## Calculated density, mean nearest-neighbour distance and elastic constant C11 for crystals that contain zirconium

Using GPAW 26.7.0 with PBE, we calculated the density, mean nearest-neighbour distance and elastic constant C11 of 15 crystals that contain zirconium. The table summarises these values.

<table>
<tr><th>crystal</th><th>density (g/cm³)</th><th>mean nearest-neighbour distance (Å)</th><th>C11 (GPa)</th></tr>
<tr><td>ZrNiF6 (Fm-3m)</td><td>3.3</td><td>2.02</td><td>195.6</td></tr>
<tr><td>ZrSiC2 (P6_3mc)</td><td>4.4</td><td>1.96</td><td>264.0</td></tr>
<tr><td>ZrSiS (P4/nmm)</td><td>4.9</td><td>2.61</td><td>252.1</td></tr>
<tr><td>ZrGeO4 (I-4m2)</td><td>4.9</td><td>1.95</td><td>291.5</td></tr>
<tr><td>ZrC (zinc blende)</td><td>5.2</td><td>2.20</td><td>175.2</td></tr>
<tr><td>Ba2ZrTiO6 (Fm-3m)</td><td>6.0</td><td>2.20</td><td>285.5</td></tr>
<tr><td>ZrVC2 (P4/mmm)</td><td>6.2</td><td>2.21</td><td>463.2</td></tr>
<tr><td>ZrCoP (half-Heusler)</td><td>6.5</td><td>2.47</td><td>291.4</td></tr>
<tr><td>ZrCrN2 (P4/mmm)</td><td>6.6</td><td>2.20</td><td>442.2</td></tr>
<tr><td>ZrNbC2 (P4/mmm)</td><td>7.2</td><td>2.29</td><td>499.8</td></tr>
<tr><td>ZrHfPb2O6 (P4/mmm)</td><td>8.9</td><td>2.26</td><td>265.6</td></tr>
<tr><td>ZrTaC2 (P4/mmm)</td><td>10.2</td><td>2.28</td><td>516.9</td></tr>
<tr><td>ZrPtSn (half-Heusler)</td><td>10.3</td><td>2.77</td><td>207.0</td></tr>
<tr><td>ZrCu2Au (Heusler)</td><td>11.0</td><td>2.73</td><td>159.7</td></tr>
<tr><td>ZrIr3 (Cu3Au type)</td><td>17.7</td><td>2.81</td><td>408.0</td></tr>
</table>

Among these crystals, ZrTaC2 has the highest elastic constant C11, at 516.9 GPa, and ZrCu2Au the lowest elastic constant C11, at 159.7 GPa. Knowing the elastic constant C11 of a crystal here tells us little about its density. The series ZrVC2 463.2 GPa, ZrNbC2 499.8 GPa, ZrTaC2 516.9 GPa changes only one element, taken from successive rows of one group. The elastic constant C11 grows at every step.

With PBE, calculated volumes usually come out slightly above measured ones, and the densities correspondingly slightly below.